### Results for crystals of space group P-3m1: elastic constant C13 and volume per atom

Below are 18 crystals of space group P-3m1 with their elastic constant C13 and volume per atom. All values were calculated with PET-OMAD-S using UPET.

| crystal | C13 (GPa) | volume per atom (Å³) |
|---|---|---|
| Rb2PtC2 | 9.42 | 25.6 |
| Cs2PdC2 | 10.65 | 28.2 |
| Na2InCl3 | 19.32 | 24.7 |
| Na2CuCl3 | 25.17 | 19.5 |
| SnPb2Te2S | 39.63 | 30.0 |
| Pb3Te2S | 40.18 | 30.7 |
| GeSn2S3 | 54.00 | 22.0 |
| Cd6SeS5 | 55.56 | 20.2 |
| In3Pd2 | 67.10 | 19.6 |
| ScNbTe2 | 83.24 | 22.3 |
| HfTaC2 | 154.85 | 12.1 |
| Ti3WN4 | 168.33 | 9.6 |
| Ta3SiB2 | 169.94 | 13.5 |
| TiMoN2 | 202.32 | 9.6 |
| HfMoCN | 212.80 | 11.1 |
| TaNbC2 | 213.44 | 11.4 |
| Ta5NbC6 | 229.17 | 11.0 |
| WMoN2 | 241.70 | 9.9 |

In most cases, the crystals with a larger volume per atom show a lower elastic constant C13. ScNbTe2 doesn't follow this tendency: its volume per atom is larger than that of Na2CuCl3 (22.3 Å³ against 19.5 Å³), yet its elastic constant C13 is higher (83.24 GPa against 25.17 GPa). A further case is TaNbC2 compared with Ti3WN4. With 11.4 Å³ against 9.6 Å³, the volume per atom of TaNbC2 is larger, yet its elastic constant C13 is higher: 213.44 GPa for TaNbC2 and 168.33 GPa for Ti3WN4. The 3 crystals that contain molybdenum have a mean elastic constant C13 of 218.94 GPa, the others one of 89.33 GPa. The elastic constant C13 ranges from 9.42 GPa for Rb2PtC2 up to 241.70 GPa for WMoN2.